Computed values: maximum gap near the Fermi level and maximum atomic spin moment of point defects in crystals that contain oxygen

In this example, VASP 6.6.1 and PBEsol+U were used to calculate the maximum gap near the Fermi level and maximum atomic spin moment for 11 point defects in crystals that contain oxygen, and the results are collected in the table below. These calculations start from structures that had already been relaxed with r2SCAN.

| crystal | crystal structure | defect | max. gap near the Fermi level (eV) | max. spin moment of an atom (μB) |
|---|---|---|---|---|
| MgMnO2 | C2/m | Cr-doped, cell of 32 atoms | 1.1 | 4.595 |
| HfVO4 | Pmn2_1 | Bi-doped, cell of 24 atoms | 1.1 | 1.051 |
| GeNi2O4 | spinel | Cl-doped, cell of 56 atoms | 1.3 | 1.793 |
| LiNbO3 | R3c | Pd-doped, cell of 40 atoms | 1.3 | 0.248 |
| SrTiO3 | I4/mcm | Mn-doped, cell of 40 atoms | 1.3 | 2.957 |
| PbTiO3 | P4mm | V-doped, cell of 40 atoms | 2.0 | 0.996 |
| BiVO4 | I4_1/amd | W-doped, cell of 36 atoms | 2.4 | 0.498 |
| TiO2 | I4_1/amd | La-doped, cell of 30 atoms | 2.5 | 0.162 |
| HfTi2GeO8 | P3 | 12.5% N | 3.0 | 0.524 |
| YGaO3 | P6_3cm | Zn-doped, cell of 30 atoms | 3.0 | 0.137 |
| TaInO4 | P2/c | Zn-doped, cell of 24 atoms | 3.6 | 0.088 |

Among these crystals, Cr-doped MgMnO2 has the largest maximum atomic spin moment (4.595 μB). The smallest value, 0.088 μB, is found for Zn-doped TaInO4. One trend stands out: when the maximum atomic spin moment is larger, the maximum gap near the Fermi level is in most cases smaller. Looking closely, Mn-doped SrTiO3 and Bi-doped HfVO4 do not fit the pattern. The maximum atomic spin moment is 2.957 μB for Mn-doped SrTiO3 and 1.051 μB for Bi-doped HfVO4, while the maximum gap near the Fermi level is 1.3 eV for Mn-doped SrTiO3 and 1.1 eV for Bi-doped HfVO4, so the maximum gap near the Fermi level of Mn-doped SrTiO3 is larger.